I calculated the densities of 11 crystals that contain niobium with PBEsol in VASP, and the table below lists the results. The mean atomic mass is fixed by the formula, so it is not part of the calculated results.

\begin{tabular}{lrrr}
\hline
crystal & structure & mean atomic mass (u) & density (g/cm³) \\
\hline
LiNbO3 & C2/m & 29.57 & 4.1 \\
K3Nb3B2O12 & P31m & 30.48 & 3.8 \\
NbV3C2N2 & Pmm2 & 37.22 & 6.7 \\
NbMn2RuO6 & R3 & 39.98 & 6.1 \\
CsLaNb2O7 & P4/mmm & 51.78 & 5.6 \\
Ba2ZrNbO6 & P4/mmm & 55.48 & 6.5 \\
TaNb3N4 & C2/m & 64.46 & 10.2 \\
TaNb2C3 & C2/m & 67.13 & 10.2 \\
Nb2MnFe & P4/mmm & 74.15 & 8.9 \\
Hf2NbW2N5 & Cm & 88.76 & 13.8 \\
Nb2W3 & Fmmm & 147.47 & 15.0 \\
\hline
\end{tabular}

The density and the mean atomic mass tend to rise together in this table, although a few rows break the pattern. I note NbV3C2N2 as an exception. Against CsLaNb2O7, it has the higher density (6.7 g/cm³ against 5.6 g/cm³), while its mean atomic mass is lower (37.22 u against 51.78 u). For CsLaNb2O7 the volume per atom is 15.446 Å³, against 9.281 Å³ for NbV3C2N2. This is why CsLaNb2O7 is less dense, even with its heavier atoms. I get the lowest density for K3Nb3B2O12 (3.8 g/cm³) and the highest density for Nb2W3 (15.0 g/cm³).